# On the density, effective electron mass, volume per atom and effective hole mass of crystals that contain molybdenum

The 7 crystals that contain molybdenum in the following table are characterised by their density, effective electron mass, volume per atom and effective hole mass, each value being the result of a calculation with PBE+rVV10L in VASP.

| crystal | density (g/cm³) | electron mass (mₑ) | volume per atom (Å³) | hole mass (mₑ) |
|---|---|---|---|---|
| WMoS4 (P-6m2) | 6.2 | 0.6 | 18.3 | 0.8 |
| MoSeS (P-6m2) | 5.9 | 0.6 | 19.4 | 0.9 |
| Mo2TeSeS2 (P3m1) | 6.2 | 0.7 | 20.5 | 1.1 |
| WMoSe4 (P-6m2) | 7.9 | 0.5 | 20.8 | 1.0 |
| WMoTe2S2 (P3m1) | 7.8 | 0.5 | 21.3 | 1.0 |
| WMoTe2Se2 (P3m1) | 8.3 | 0.5 | 23.0 | 1.2 |
| WMoTe2Se2 (P-6m2) | 8.3 | 0.7 | 23.1 | 0.6 |

The density and the volume per atom tend to go together: where the density is higher, the volume per atom is mostly larger as well. Compare WMoS4 and MoSeS. Although the density of WMoS4 is higher (6.2 g/cm³ against 5.9 g/cm³), its volume per atom (18.3 Å³) is smaller than the 19.4 Å³ of MoSeS. If the mean atomic mass is expressed in u and the volume per atom in Å³, the density in g/cm³ is their quotient multiplied by 1.6605. Among the 4 crystals that contain sulfur, the density is 6.5 g/cm³ on average, while the remaining crystals give a mean of 8.2 g/cm³.